Crystals that contain nitrogen and their effective electron mass and minimum direct gap

The table below covers 8 crystals that contain nitrogen. The effective electron mass and minimum direct gap in it were calculated with r2SCAN+D3(BJ), using GPAW. We took the structures as relaxed with PBEsol and then ran the calculations on them. The mean atomic mass isn't something we calculated. It follows directly from the formula.

| crystal | structure | mean atomic mass (u) | electron mass (mₑ) | minimum direct gap (eV) |
|---|---|---|---|---|
| Zn2SiGeN4 | Pc | 36 | 0.27 | 3.3 |
| AlN | wurtzite | 20 | 0.31 | 4.9 |
| Al6PN5 | Cm | 22 | 0.30 | 1.2 |
| AlBN2 | Pmc2_1 | 16 | 0.68 | 5.2 |
| Al2InN3 | I-4m2 | 35 | 0.23 | 2.2 |
| GaAlN2 | Pmc2_1 | 31 | 0.26 | 3.7 |
| InAlN2 | Pmc2_1 | 42 | 0.20 | 1.8 |
| AlBAsN | R3m | 32 | 0.35 | 1.0 |

The effective electron mass spans from 0.20 mₑ for InAlN2 up to 0.68 mₑ for AlBN2. A crystal with a larger effective electron mass here usually has a lower mean atomic mass, though it isn't a strict rule. If you compare AlBAsN with Al6PN5, it goes against the trend. AlBAsN has the larger effective electron mass (0.35 mₑ against 0.30 mₑ), and still its mean atomic mass (32 u) is higher than that of Al6PN5 (22 u).